### Minimum direct gaps of crystals of three elements

We calculate the minimum direct gaps of 10 crystals of three elements. We use LDA and run the calculations in FLEUR. The table below shows the results. The crystal structures come from an earlier relaxation with HSE06. No calculation gives the mean atomic mass. We take it from the formula.

\begin{tabular}{lrr}
\hline
crystal & minimum direct gap (eV) & mean atomic mass (u) \\
\hline
HfPbN2 (P4/nmm) & 0.7 & 103.43 \\
BaHfN2 (P4/nmm) & 1.2 & 85.96 \\
SrPb3O4 (I4mm) & 2.3 & 96.65 \\
Ba3PbO4 (Amm2) & 2.4 & 85.40 \\
InAsO3 (R3m) & 2.9 & 47.55 \\
AlB2N3 (P-4m2) & 3.3 & 15.10 \\
Li3NbO4 (I-43m) & 4.1 & 22.22 \\
InAsF6 (R-3) & 4.2 & 37.97 \\
YAsO3 (R3m) & 4.4 & 42.36 \\
Sc2Ge2O7 (C2/m) & 4.4 & 31.56 \\
\hline
\end{tabular}

Crystals with a higher mean atomic mass mostly have a smaller minimum direct gap. An exception is YAsO3 against AlB2N3: YAsO3 has the higher mean atomic mass of the two (42.36 u against 15.10 u), yet its minimum direct gap of 4.4 eV is larger than that of AlB2N3 (3.3 eV). The mean minimum direct gap is 1.7 eV for the 3 crystals that contain nitrogen and 3.5 eV for all others.